Here we look at 13 point defects in crystals that contain gallium. Their change in volume per atom and distance to the site's neighbours were calculated with MACE-MPA-0 in MACE 0.3.16 and are given in the table.

```
crystal,crystal structure,defect,change in volume (%),mean distance to neighbours (Å)
AlGa2AsP2,Imm2,"O-doped, cell of 30 atoms",-1.557,2.3773
EuAl2GaAs,P3m1,"Si-doped, cell of 30 atoms",-0.602,2.8436
Ga3Sb2As,Cmc2_1,8.33% Si,-0.524,2.5831
MgGaInO4,R3m,"Li-doped, cell of 28 atoms",-0.264,2.0395
AlGaAsN,P3m1,"C-doped, cell of 36 atoms",-0.159,2.0093
Ga2In2As3P,R3m,"Se-doped, cell of 32 atoms",0.061,2.6865
Al5GaSbAs3P2,Cm,6.67% Zn,0.195,2.5029
GaIn2Sb2As,P3m1,8.33% Pb,0.763,2.9366
Al4Ga4As3P5,Cm,"Si-doped, cell of 32 atoms",0.775,2.3987
Al4Ga3P7,R3m,3.57% Sn,1.261,2.5596
Ga2In3As4P,R3m,"Pb-doped, cell of 30 atoms",1.315,2.7393
GaAlP2,Cm,"Sn-doped, cell of 24 atoms",1.523,2.5298
ScGaN2,R-3m,"Sn-doped, cell of 28 atoms",2.016,2.2147
```

The largest change in volume per atom belongs to Sn-doped ScGaN2 (2.016 %). The smallest change in volume per atom belongs to O-doped AlGa2AsP2 (-1.557 %). Knowing the change in volume per atom of a crystal here tells us little about its distance to the site's neighbours. The mean change in volume per atom is 0.030 % for the 9 crystals that contain arsenic and 1.134 % for those that do not.